The table below lists minimum optical phonon frequency and lattice parameter a for 10 crystals with the Heusler structure, calculated with SevenNet-0 in SevenNet.

```
crystal  min. optical phonon at Γ (cm⁻¹)  a (Å)
ZnCo2Ge                            154.7   5.75
Ni2AuSi                            107.7   5.89
MnCo2Ge                             86.6   5.73
TaWMo2                              74.0   6.41
LiSc2Ir                             73.4   6.55
LiSc2Co                             73.0   6.47
BePt2Si                             72.3   5.92
LiSc2Rh                             45.7   6.58
ScCd2Ru                             42.2   6.72
GaPt2W                             -38.7   6.35
```

Of all entries, ZnCo2Ge shows the highest minimum optical phonon frequency and GaPt2W the lowest: 154.7 cm⁻¹ against -38.7 cm⁻¹. The table shows a tendency for lattice parameter a to be smaller where minimum optical phonon frequency is higher. LiSc2Ir and GaPt2W do not fit this pattern. Minimum optical phonon frequency is higher for LiSc2Ir (73.4 cm⁻¹ against -38.7 cm⁻¹), while its lattice parameter a is larger (6.55 Å against 6.35 Å). Another exception: TaWMo2 has a higher minimum optical phonon frequency than BePt2Si (74.0 cm⁻¹ versus 72.3 cm⁻¹), while its lattice parameter a is larger (6.41 Å versus 5.92 Å). Mean minimum optical phonon frequency is 104.8 cm⁻¹ for the 3 crystals that contain cobalt and 53.8 cm⁻¹ for the rest. Down the group, minimum optical phonon frequency does not change in one direction: LiSc2Co 73.0 cm⁻¹, LiSc2Rh 45.7 cm⁻¹, LiSc2Ir 73.4 cm⁻¹. A negative value in the phonon column marks an imaginary frequency. This means the structure does not hold in this form.